The table summarizes r2SCAN results from GPAW for the minimum direct gaps of 14 crystals that contain selenium. Note on the columns: the mean atomic mass is derived from the formula, not from the calculations.

| crystal | structure | mean atomic mass (u) | minimum direct gap (eV) |
|---|---|---|---|
| TlBiSe2 | R-3m | 142.8 | 0.4 |
| Cd4Hg2Se3S3 | P3m1 | 98.7 | 0.4 |
| ZnCu2GeSe2S2 | Pmn2_1 | 60.9 | 0.6 |
| RuSe2 | Pa-3 | 86.3 | 0.8 |
| ZnCd3Te2Se2 | Cm | 102.0 | 0.9 |
| Mg2Hg2Te3Se | Fmm2 | 113.9 | 1.0 |
| AlCuSe2 | I-42d | 62.1 | 1.5 |
| Zn2PHSe5 | P-1 | 62.0 | 2.1 |
| Cs2SnSe3 | C2/m | 103.6 | 2.2 |
| Rb2Se | antifluorite | 83.3 | 2.5 |
| CdSeO4 | Pmn2_1 | 42.6 | 3.1 |
| Na2Li2SeS | R3m | 28.5 | 3.3 |
| MgSe | rock salt | 51.6 | 3.5 |
| Cs2CdSe2O6 | R-3m | 57.5 | 4.5 |

The mean atomic mass and the minimum direct gap tend to run counter to each other, with a higher mean atomic mass generally accompanied by a smaller minimum direct gap. Still, there are departures from the trend, such as Cs2SnSe3 and ZnCu2GeSe2S2. Here Cs2SnSe3 has the higher mean atomic mass, at 103.6 u against 60.9 u, while its minimum direct gap is larger, at 2.2 eV against 0.6 eV. Mg2Hg2Te3Se and Cd4Hg2Se3S3 also go against the tendency. With 113.9 u, Mg2Hg2Te3Se has the higher mean atomic mass of the two (Cd4Hg2Se3S3: 98.7 u), but its minimum direct gap of 1.0 eV is larger than the 0.4 eV found for Cd4Hg2Se3S3.